### Calculated density of states near the Fermi level, mean nearest-neighbour distance and work function of films with (11-20) faces

This table collects density of states near the Fermi level, mean nearest-neighbour distance and work function for 8 films with (11-20) faces, each calculated with r2SCAN in VASP.

| crystal | crystal structure | film | DOS within 0.2 eV of the Fermi level (states/eV per atom) | mean nearest-neighbour distance (Å) | work function (eV) |
|---|---|---|---|---|---|
| Lu(11-20) | hcp | 6.9 Å | 1.744 | 3.316 | 3.1 |
| NbP(11-20) | WC type | 6.6 Å | 0.592 | 2.472 | 4.0 |
| SnC(11-20) | R-3m | 7.1 Å | 0.158 | 1.812 | 4.1 |
| Al3CuAg(11-20) | P3m1 | 4.2 Å | 0.331 | 2.547 | 4.5 |
| CuAuSnBi(11-20) | P3m1 | 8.7 Å | 0.412 | 2.666 | 4.5 |
| NiCuSb2(11-20) | P-3m1 | 8.1 Å | 0.397 | 2.512 | 4.6 |
| CuIr(11-20) | R-3m | 6.7 Å | 1.266 | 2.551 | 4.7 |
| PtRu(11-20) | WC type | 8.2 Å | 1.354 | 2.579 | 5.0 |

As a rule, the entries with a higher density of states near the Fermi level are also those with a larger mean nearest-neighbour distance. Compare NbP(11-20) with Al3CuAg(11-20). NbP(11-20) has the higher density of states near the Fermi level, 0.592 states/eV per atom against 0.331 states/eV per atom, and still its mean nearest-neighbour distance of 2.472 Å is smaller than the 2.547 Å of Al3CuAg(11-20). The tendency also fails for CuIr(11-20) and CuAuSnBi(11-20). Although CuIr(11-20) has the higher density of states near the Fermi level of the two (1.266 states/eV per atom versus 0.412 states/eV per atom), its mean nearest-neighbour distance is smaller: 2.551 Å against 2.666 Å. The mean nearest-neighbour distance is largest for Lu(11-20) and smallest for SnC(11-20), at 3.316 Å and 1.812 Å respectively.